Table: maximum shift of a host atom and defect formation energy of oxygen vacancies in crystals that contain oxygen

This table collects calculated maximum shift of a host atom and defect formation energy for 10 oxygen vacancies in crystals that contain oxygen. The calculations used SevenNet-0 and were carried out in SevenNet.

```
crystal    crystal structure                                                                              defect  max. shift of a host atom (Å)  defect formation energy (eV)
GeSn3O8                 Immm                                           O vacancy (site 3 of 3), cell of 23 atoms                          0.317                           4.2
YScSi2O7                  C2                                           O vacancy (site 2 of 4), cell of 32 atoms                          0.269                           6.6
SnO2                P4_2/mnm                                                         O vacancy, cell of 23 atoms                          0.104                           4.3
SrTiO3                I4/mcm                                           O vacancy (6-fold site), cell of 39 atoms                          0.146                           4.9
ScGa3O6                P-3m1                                 O vacancy (next to 1 Ga and 3 Sc), cell of 29 atoms                          0.872                           5.2
GeO2                  P3_221                                                         O vacancy, cell of 26 atoms                          0.345                           3.6
HfSn3O8                 Pmmm                                           O vacancy (site 2 of 4), cell of 23 atoms                          0.041                           4.5
Mg3Zn5O8                  Pm                                           O vacancy (site 3 of 8), cell of 31 atoms                          0.270                           6.0
ScAl2InO6              P-3m1                                           O vacancy (site 1 of 3), cell of 29 atoms                          0.208                           6.5
BaZrO3                P4/mmm  O vacancy (site 1 of 2), +1.5% biaxial strain in the (001) plane, cell of 29 atoms                          0.139                           6.3
```

The data give no clear connection between defect formation energy and maximum shift of a host atom. Of the crystals listed, 3 contain scandium. Their mean defect formation energy is 6.1 eV, while the others average 4.8 eV.

The defects are neutral, and their energies are for atoms exchanged with the pure elements.